Listed here are 10 crystals of the WC type together with their formation energy and lattice parameter c. The values come from PET-MAD-S 1.6 calculations run in UPET. Mean atomic masses are derived from the formulas and are not outputs of the calculations.

```
crystal  mean atomic mass (u)  formation energy (eV/atom)   c (Å)
LiPb                      107                      -0.271  4.6116
RuMo                       99                       0.079  4.2936
VN                         32                      -1.393  2.6396
VC                         31                      -0.358  2.7000
NbC                        52                      -0.342  2.8418
MgRu                       63                       0.190  4.3931
TaC                        96                      -0.287  2.8541
HfN                        96                      -1.551  2.9117
LiAl                       17                      -0.071  4.5996
TaAs                      128                      -0.633  3.4840
```

Of all entries, VN shows the smallest lattice parameter c, 2.6396 Å, while LiPb shows the largest, 4.6116 Å. In most cases, a crystal whose lattice parameter c is larger also has a higher formation energy. The trend does not hold for HfN and VC. Although HfN has a larger lattice parameter c (2.9117 Å versus 2.7000 Å), its formation energy is lower, at -1.551 eV/atom compared with -0.358 eV/atom. The same kind of exception appears for LiPb and RuMo. Of the two, LiPb has the larger lattice parameter c, 4.6116 Å against 4.2936 Å, but its formation energy is lower: -0.271 eV/atom against 0.079 eV/atom for RuMo. The mean lattice parameter c is 2.7986 Å among the 3 crystals that contain carbon and 3.8476 Å among those that do not.